The table below lists the density of states near the Fermi level and Fermi velocity of 17 crystals of three elements, calculated with PBE in Quantum ESPRESSO 7.5. The structures themselves were relaxed with PBEsol, not with the method used for the values. The mean atomic mass column needs no calculation of the crystal. The formula fixes it.

| crystal | structure | mean atomic mass (u) | DOS within 0.2 eV of the Fermi level (states/eV per atom) | mean Fermi velocity (×10⁵ m/s) |
|---|---|---|---|---|
| TiMoC2 | Pmm2 | 42.0 | 0.85 | 2.610 |
| TiAlCo2 | P4/mmm | 48.2 | 0.70 | 2.773 |
| AlCo2Ni | C2/m | 50.9 | 1.24 | 2.210 |
| CoRuSi2 | P4/mmm | 54.0 | 0.45 | 3.924 |
| Fe2CoNi | P2/m | 57.3 | 0.90 | 2.802 |
| FeCo2Ni | P3m1 | 58.1 | 2.53 | 1.695 |
| TaSiC2 | R3m | 58.3 | 0.38 | 3.692 |
| MnWC2 | Amm2 | 65.7 | 0.44 | 3.889 |
| ScCrMo2 | P2/m | 72.2 | 1.06 | 3.507 |
| NiCu2Ag | R3m | 73.4 | 0.54 | 5.380 |
| ZrTaN2 | P-3m1 | 75.0 | 0.40 | 4.947 |
| Ge2SnAs | Pmm2 | 84.7 | 0.39 | 9.604 |
| ZnNiTe2 | R3m | 94.8 | 0.77 | 4.556 |
| InNi2Bi | P4mm | 110.3 | 0.43 | 5.164 |
| YZnPt | I4mm | 116.5 | 0.45 | 5.234 |
| CuPtIr | P3m1 | 150.3 | 1.29 | 3.399 |
| CdPtPb | half-Heusler | 171.6 | 0.38 | 9.589 |

- Start with the extremes: the Fermi velocity is highest for Ge2SnAs, at 9.604 ×10⁵ m/s, and lowest for FeCo2Ni, at 1.695 ×10⁵ m/s.
- As a rule, the higher the density of states near the Fermi level, the lower the Fermi velocity, though not without exceptions.
- One pair that goes against it is NiCu2Ag (density of states near the Fermi level 0.54 states/eV per atom, Fermi velocity 5.380 ×10⁵ m/s) and TaSiC2 (density of states near the Fermi level 0.38 states/eV per atom, Fermi velocity 3.692 ×10⁵ m/s). NiCu2Ag has the higher density of states near the Fermi level, yet its Fermi velocity is higher.
- The 5 crystals that contain cobalt have a mean Fermi velocity of 2.681 ×10⁵ m/s, the others one of 5.131 ×10⁵ m/s.